Listed below are the band gaps of 7 crystals that contain oxygen, as calculated with HSE06@PBE in GPAW. The geometries come from an earlier relaxation with PBE. Unlike the other columns, the mean atomic mass was not calculated but taken from the formula.

| crystal | structure | band gap (eV) | mean atomic mass (u) |
|---|---|---|---|
| Rb2O | R-3m | 1.50 | 62.3 |
| Sr2HfSnO6 | C2/m | 5.60 | 56.8 |
| TaAlSn2O6 | P4/mmm | 2.36 | 54.1 |
| ZnWO4 | P2/c | 4.67 | 52.2 |
| ZnSnO3 | Pnma | 2.63 | 46.4 |
| LiAlSiGeO6 | C2 | 5.93 | 23.1 |
| Na2SO4 | Fddd | 6.77 | 20.3 |

At the top end of the band gap range stands Na2SO4 with 6.77 eV. The bottom end is Rb2O with 1.50 eV. On the whole, mean atomic mass and band gap move in opposite directions: where the mean atomic mass is higher, the band gap tends to be smaller. Not every pair follows this. Sr2HfSnO6 has a higher mean atomic mass than ZnSnO3, 56.8 u against 46.4 u, yet its band gap is larger: 5.60 eV against 2.63 eV.